Computed minimum direct gaps for crystals that contain lithium

This entry records the minimum direct gaps of 8 crystals that contain lithium. The values came from r2SCAN calculations run in VASP 6.6.1. Structures used here came from an earlier relaxation with PBE. Mean atomic mass was not a result of the runs. It was worked out from each formula. These calculations did not show whether all of these crystals can be made. Some of them exist only on paper.

```
crystal       structure  mean atomic mass (u)  minimum direct gap (eV)
LiZrHfBiO6          I-4                  58.2                    2.636
Li3Bi2PS6         P-3m1                  55.2                    0.693
NaLi2TiCuSe4      P-42m                  51.6                    2.074
NaLiTa2O6          Amm2                  48.8                    3.332
SrLi2Ta2O7       I4/mmm                  47.9                    3.118
CsLiSO4            P6_3                  33.7                    6.062
LiNbO3              R-3                  29.6                    4.367
K5LiF6            P-3m1                  26.4                    6.630
```

The largest minimum direct gap in the table was found for K5LiF6, at 6.630 eV. The smallest minimum direct gap was that of Li3Bi2PS6, at 0.693 eV. In most cases, a crystal with a higher mean atomic mass showed a smaller minimum direct gap. Against this tendency, the minimum direct gap of LiZrHfBiO6 (2.636 eV) was larger than that of Li3Bi2PS6 (0.693 eV), even though LiZrHfBiO6 had the higher mean atomic mass (58.2 u against 55.2 u).